Listed below are 7 point defects in crystals that contain gallium. For each, the defect formation energy, maximum shift of a host atom and gap between filled and empty levels were obtained by calculation with r2SCAN in VASP 6.6.1.

```
crystal	crystal structure	defect	defect formation energy (eV)	max. shift of a host atom (Å)	gap between filled and empty levels (eV)
Al2Ga3InN6	P3m1	Ar interstitial, cell of 37 atoms	7.24	1.255	1.5
Ga3PO7	R3m	O vacancy (3-fold site), cell of 32 atoms	5.07	0.695	3.3
Ga2B3N5	Cm	N vacancy (site 2 of 5), cell of 29 atoms	3.03	0.292	0.5
Al3Ga2P5	Cm	P vacancy (site 4 of 5), cell of 29 atoms	4.53	0.245	0.1
GaInN2	P3m1	In vacancy, cell of 35 atoms	6.07	0.197	0.4
Ga2In4As3P3	Cm	As-on-P antisite (site 3 of 3), cell of 24 atoms	-0.10	0.060	0.5
GaIn5As5P	P3m1	As-on-In antisite (site 5 of 5), cell of 36 atoms	2.06	0.025	0.0
```

The gap between filled and empty levels ranges from 0.0 eV for the As-on-In antisite in GaIn5As5P to 3.3 eV for the O vacancy in Ga3PO7. Crystals with a larger gap between filled and empty levels tend to have a larger maximum shift of a host atom as well. The tendency does not hold for the As-on-P antisite in Ga2In4As3P3 and the P vacancy in Al3Ga2P5. With a gap between filled and empty levels of 0.5 eV, the As-on-P antisite in Ga2In4As3P3 exceeds the P vacancy in Al3Ga2P5 (0.1 eV), but the maximum shift of a host atom of the As-on-P antisite in Ga2In4As3P3, 0.060 Å, is smaller than that of the P vacancy in Al3Ga2P5, 0.245 Å. All defects considered are neutral. Their energies are given for exchange of atoms with the pure elements.